**Electron affinity, mean nearest-neighbour distance and band gap in films that contain oxygen**

The table below lists the electron affinity, mean nearest-neighbour distance and band gap of 14 films that contain oxygen. I calculated all values with LDA in the unnamed code.

| crystal | crystal structure | film | electron affinity (eV) | mean nearest-neighbour distance (Å) | band gap (eV) |
|---|---|---|---|---|---|
| LiNbO2(11-20) | P6_3/mmc | 7.2 Å | 2.99 | 1.960 | 0.3 |
| Ag2O(111) | Pn-3m | 8.0 Å | 4.76 | 2.015 | 0.6 |
| Ga2O3(001) | C2/m | 16.8 Å | 5.80 | 1.833 | 1.3 |
| ScInCdO4(11-20) | R3m | 5.1 Å | 4.24 | 2.019 | 1.4 |
| InGaZnO4(11-20) | R3m | 8.2 Å | 4.87 | 1.921 | 1.5 |
| Mg2ZnCdO4(11-20) | P3m1 | 8.2 Å | 4.29 | 1.932 | 1.6 |
| BaBiClO2(100) | Cmcm | 8.7 Å | 3.26 | 2.395 | 1.7 |
| SnSiO4(010) | Cmmm | 12.7 Å | 5.87 | 1.831 | 1.7 |
| SiO2(001) | rutile | 4.0 Å | 4.97 | 1.647 | 2.1 |
| GeO2(0001) | P3_121 | 5.6 Å | 6.13 | 1.688 | 2.2 |
| TiO2(001) | C2/m | 12.4 Å | 4.65 | 1.836 | 2.6 |
| NaNbO3(11-20) | R3c | 8.1 Å | 4.63 | 1.928 | 2.9 |
| ScInO3(0001) | R-3 | 18.9 Å | 3.48 | 2.044 | 3.0 |
| HfO2(100) | P4_2/nmc | 8.8 Å | 2.13 | 2.034 | 3.3 |

Of all the crystals in the table, BaBiClO2(100) has the largest mean nearest-neighbour distance, 2.395 Å. The smallest mean nearest-neighbour distance, 1.647 Å, belongs to SiO2(001). Crystals with a larger electron affinity mostly turn out to have a smaller mean nearest-neighbour distance. The tendency does not hold for Ag2O(111) compared with Mg2ZnCdO4(11-20). Although the electron affinity of Ag2O(111) is larger (4.76 eV against 4.29 eV), its mean nearest-neighbour distance, 2.015 Å, is larger than the 1.932 Å of Mg2ZnCdO4(11-20).